Here we summarize PBE calculations in Quantum ESPRESSO 7.5 of the band gap and formation energy for 8 crystals of space group R3 that contain oxygen. The mean atomic mass is included for reference and follows from the formula, not from any calculation.

```
crystal    band gap (eV)  formation energy (eV/atom)  mean atomic mass (u)
CoCuGe2O6          0.000                       -1.15                    36
Li2TaOsO6          0.000                       -1.98                    48
ScBBi2O6           2.994                       -2.02                    57
LuIn3O6            1.801                       -2.03                    62
Sc2MnBiO6          0.000                       -2.38                    45
NaLiHfWO6          2.828                       -2.54                    49
CaSc2SnO6          3.455                       -2.85                    34
Y2ScAlO6           4.608                       -3.31                    35
```

As a rule, the band gap is smaller where the formation energy is higher, with some exceptions. The trend does not hold for ScBBi2O6 and Sc2MnBiO6. With -2.02 eV/atom against -2.38 eV/atom, ScBBi2O6 has the higher formation energy, and still its band gap, at 2.994 eV, is larger than that of Sc2MnBiO6, at 0.000 eV. Taking only the 4 crystals that contain scandium, the mean band gap is 2.764 eV. The remaining crystals average 1.157 eV.